Computed mean nearest-neighbour distance, minimum direct gap and density for crystals of space group F-43m

Calculations with PBEsol+U in VASP 6.6.1 have now been completed for 10 crystals of space group F-43m, and the table presents the resulting mean nearest-neighbour distance, minimum direct gap and density. The mean atomic mass is included for reference. It is obtained from the formula and does not depend on the calculations.

| crystal | mean nearest-neighbour distance (Å) | minimum direct gap (eV) | density (g/cm³) | mean atomic mass (u) |
|---|---|---|---|---|
| MgZnIr4O8 | 2.023 | 0.814 | 10.28 | 70 |
| HgSO4 | 1.589 | 1.947 | 3.31 | 49 |
| BaSrZrTiO6 | 2.167 | 2.718 | 5.72 | 46 |
| MgZnRh4O8 | 1.989 | 0.896 | 6.88 | 45 |
| SnSiO4 | 1.664 | 2.969 | 2.61 | 35 |
| MgZnCo4O8 | 1.896 | 2.282 | 5.88 | 32 |
| SiGeO4 | 1.632 | 3.977 | 2.36 | 27 |
| TiSiO4 | 1.660 | 4.407 | 1.83 | 23 |
| CaSO4 | 1.595 | 5.182 | 1.49 | 23 |
| SiCO4 | 1.405 | 5.856 | 2.15 | 17 |

The values of mean nearest-neighbour distance are bounded by those of BaSrZrTiO6 and SiCO4, at 2.167 Å and 1.405 Å respectively. Crystals with a higher density tend to have a larger mean nearest-neighbour distance as well, although the relation is not strict.

One departure from the trend concerns HgSO4 and TiSiO4. With a density of 3.31 g/cm³, HgSO4 lies above TiSiO4 at 1.83 g/cm³, but its mean nearest-neighbour distance, 1.589 Å, is smaller than that of TiSiO4, 1.660 Å. In the series MgZnCo4O8 1.896 Å, MgZnRh4O8 1.989 Å, MgZnIr4O8 2.023 Å, only one element changes, moving down a single group of the periodic table, and the mean nearest-neighbour distance rises at each step.

It remains outside the scope of such calculations to show whether all these crystals can be made, and some are known only on paper.